# Calculated values for crystals that contain oxygen: band gaps

Here we turn to 7 crystals that contain oxygen. Their band gaps, as listed in the table, come from calculations with r2SCAN performed in the unnamed code. Before these calculations, all structures were relaxed with PBE. Unlike the other columns, the mean atomic mass requires no calculation, since it is fixed by the formula.

| crystal | band gap (eV) | mean atomic mass (u) |
|---|---|---|
| TiO2 (P3_221) | 3.80 | 27 |
| GaPO4 (P3_121) | 5.06 | 27 |
| GeO2 (P3_221) | 3.83 | 35 |
| NbMoO5 (I4mm) | 0.00 | 38 |
| KSbO3 (R-3) | 3.21 | 42 |
| HfCdCu2O4 (P-3m1) | 0.00 | 60 |
| Eu3CoO4 (Pm-3m) | 0.00 | 72 |

Crystals with a larger band gap tend to have a lower mean atomic mass. A comparison of GeO2 with TiO2 runs the other way. With 3.83 eV against 3.80 eV, the band gap of GeO2 is larger, while its mean atomic mass, 35 u against 27 u, is higher.